### Table: minimum direct gap and effective hole mass of crystals that contain sulfur

The table lists the minimum direct gap and effective hole mass of 12 crystals that contain sulfur, calculated with PBE in PySCF 2.15.1. Before the present calculations, each structure was relaxed with PBE+D3(BJ).

| crystal | minimum direct gap (eV) | hole mass (mₑ) |
|---|---|---|
| HfS2 (CdI2 type) | 1.88 | 0.7 |
| WSeS (P6_3mc) | 1.76 | 0.7 |
| Hf3SeS5 (P31m) | 1.56 | 0.6 |
| WSeS (P-6m2) | 1.53 | 0.8 |
| Cu2WSe2S2 (Fmm2) | 1.38 | 0.7 |
| WMoSe3S (Cm) | 1.29 | 0.8 |
| W2TeS3 (Pmc2_1) | 1.23 | 0.8 |
| PtSnS4 (P2/m) | 1.04 | 0.5 |
| Au2WS4 (P-42m) | 0.97 | 0.7 |
| WMo2S6 (Cm) | 0.96 | 0.7 |
| HfPtSe2S2 (Pm) | 0.77 | 0.7 |
| WMoSe2S2 (P-6m2) | 0.65 | 0.7 |

In this set, the effective hole mass does not follow the minimum direct gap in any clear way. At 1.88 eV, the minimum direct gap of HfS2 is the largest in the set. The minimum direct gap of WMoSe2S2, 0.65 eV, is the smallest. Of the crystals listed, 3 contain molybdenum. Their mean minimum direct gap is 0.97 eV, while the others average 1.35 eV.